The data set covers 8 point defects in crystals that contain platinum. For each of them it gives the substitution energy and density of states near the Fermi level, calculated with PBEsol using VASP 6.6.1.

<table>
<tr><th>crystal</th><th>crystal structure</th><th>defect</th><th>substitution energy (eV)</th><th>DOS within 0.4 eV of the Fermi level (states/eV per atom)</th></tr>
<tr><td>Pt</td><td>fcc</td><td>Li-doped, cell of 27 atoms</td><td>-1.7</td><td>1.34</td></tr>
<tr><td>Pt2W</td><td>Immm</td><td>Ta-doped, cell of 27 atoms</td><td>-1.3</td><td>0.50</td></tr>
<tr><td>FeNi6Pt</td><td>Fm-3m</td><td>Cu-doped, cell of 32 atoms</td><td>0.0</td><td>1.17</td></tr>
<tr><td>BaSrPt2As2</td><td>P-3m1</td><td>Lu-doped, cell of 24 atoms</td><td>0.4</td><td>0.47</td></tr>
<tr><td>MnFeNi5Pt</td><td>Immm</td><td>Co-doped, cell of 32 atoms</td><td>0.5</td><td>0.89</td></tr>
<tr><td>ZnAlPt6</td><td>P4/mmm</td><td>Ga-doped, cell of 32 atoms</td><td>1.1</td><td>0.68</td></tr>
<tr><td>Pt2Bi3Sb</td><td>R-3</td><td>Cd-doped, cell of 24 atoms</td><td>1.2</td><td>0.42</td></tr>
<tr><td>CoPtSi2</td><td>Pmn2_1</td><td>Ag-doped, cell of 32 atoms</td><td>2.5</td><td>0.27</td></tr>
</table>

Sorting by substitution energy brings out a trend: the density of states near the Fermi level is mostly lower where the substitution energy is higher, even if not in every case. Not every pair follows this. Co-doped MnFeNi5Pt has a higher substitution energy than Ta-doped Pt2W, 0.5 eV against -1.3 eV, yet its density of states near the Fermi level is higher: 0.89 states/eV per atom against 0.50 states/eV per atom.

With a substitution energy of 1.1 eV against 0.4 eV for Lu-doped BaSrPt2As2, Ga-doped ZnAlPt6 has the higher substitution energy of the two. Here too the tendency fails, since the density of states near the Fermi level of Ga-doped ZnAlPt6 (0.68 states/eV per atom) is higher than that of Lu-doped BaSrPt2As2 (0.47 states/eV per atom). At the top end of the density of states near the Fermi level range stands Li-doped Pt with 1.34 states/eV per atom. The bottom end is Ag-doped CoPtSi2 with 0.27 states/eV per atom. Each defect is neutral, with its energy given for atoms exchanged with the pure elements.